### Crystals of three elements: band gaps

The following 15 crystals of three elements are listed with their band gaps, as calculated with G0W0@r2SCAN in the program VASP 6.6.1. Before these calculations, the structures were relaxed with a different method, HSE06. The mean atomic mass follows from the formula alone and does not come from the calculations.

| crystal | structure | band gap (eV) | mean atomic mass (u) |
|---|---|---|---|
| Ca2PN3 | Cmce | 4.175 | 25.5 |
| Li3TaO4 | I-43m | 6.942 | 33.2 |
| SrTiO3 | I4/mcm | 3.464 | 36.7 |
| Li3BiO4 | I-43m | 3.326 | 36.7 |
| CdSiO3 | R-3 | 4.439 | 37.7 |
| Li9BiSb2 | Immm | 1.218 | 42.9 |
| Ca2PbO4 | I4/mmm | 2.764 | 50.2 |
| MgSiAs2 | I-42d | 1.885 | 50.6 |
| CdSiP2 | I-42d | 2.029 | 50.6 |
| RbCdF3 | cubic perovskite | 6.428 | 51.0 |
| NiWO4 | P2/c | 3.565 | 51.1 |
| Hf3Si3N8 | C2 | 2.906 | 52.3 |
| Ti3Pb2O8 | C2/m | 3.589 | 52.8 |
| GaAlAs2 | I-42d | 1.927 | 61.6 |
| CsCaI3 | Cmcm | 6.124 | 110.7 |

In this table, the mean atomic mass and the band gap show no clear relation to each other. Although their mean atomic mass is almost identical, at 50.6 u for CdSiP2 and 51.0 u for RbCdF3, the two differ clearly in band gap, with 2.029 eV and 6.428 eV. The band gap ranges from 1.218 eV for Li9BiSb2 to 6.942 eV for Li3TaO4.